On the ionisation energy, minimum direct gap and electron affinity of films with (11-20) faces

Calculations with PBEsol+D3 in SIESTA gave the ionisation energy, minimum direct gap and electron affinity of 11 films with (11-20) faces, which are collected in the table below. These calculations were based on structures that had earlier been relaxed with PBEsol.

| crystal | crystal structure | film | ionisation energy (eV) | minimum direct gap (eV) | electron affinity (eV) |
|---|---|---|---|---|---|
| ZnGeO3(11-20) | R3c | 7.5 Å | 6.855 | 1.198 | 5.7 |
| AlInO3(11-20) | R3c | 5.2 Å | 6.471 | 1.673 | 4.8 |
| KBrO3(11-20) | – | 12 Å, O at the surface | 6.311 | 3.885 | 2.4 |
| LiAlS2(11-20) | P3m1 | 7.5 Å | 6.021 | 2.698 | 3.4 |
| AlIn3P4(11-20) | P3m1 | 4.1 Å | 5.545 | 2.090 | 3.5 |
| AlGa2As2P(11-20) | P3m1 | 5.9 Å | 5.213 | 0.470 | 4.9 |
| Be3Si3AsP5(11-20) | – | 11 Å, As at the surface | 5.123 | 0.909 | 5.0 |
| Al3Ga2Sb4As(11-20) | R3m | 4.3 Å | 4.992 | 1.479 | 3.6 |
| Mg3P2(11-20) | P-3m1 | 10.3 Å | 4.248 | 0.841 | 3.4 |
| La2SO2(11-20) | P-3m1 | 8.0 Å | 4.019 | 2.643 | 1.5 |
| CsLuS2(11-20) | P6_3/mmc | 5.9 Å | 3.529 | 1.799 | 1.7 |

No crystal in the table exceeded ZnGeO3(11-20) in electron affinity (5.7 eV), and none fell below La2SO2(11-20) (1.5 eV). The table showed a tendency for the minimum direct gap to be smaller in crystals where the electron affinity was larger. Compared with Mg3P2(11-20), AlInO3(11-20) had a larger electron affinity, 4.8 eV against 3.4 eV, and yet a larger minimum direct gap, 1.673 eV against 0.841 eV, contrary to the tendency. In the comparison of LiAlS2(11-20) with CsLuS2(11-20), the tendency did not hold either. LiAlS2(11-20) reached the larger electron affinity of the two (3.4 eV versus 1.7 eV), yet its minimum direct gap (2.698 eV) was larger than that of CsLuS2(11-20) (1.799 eV). Averaged over the 3 crystals that contain sulfur, the electron affinity was 2.2 eV, and over the remaining ones 4.2 eV.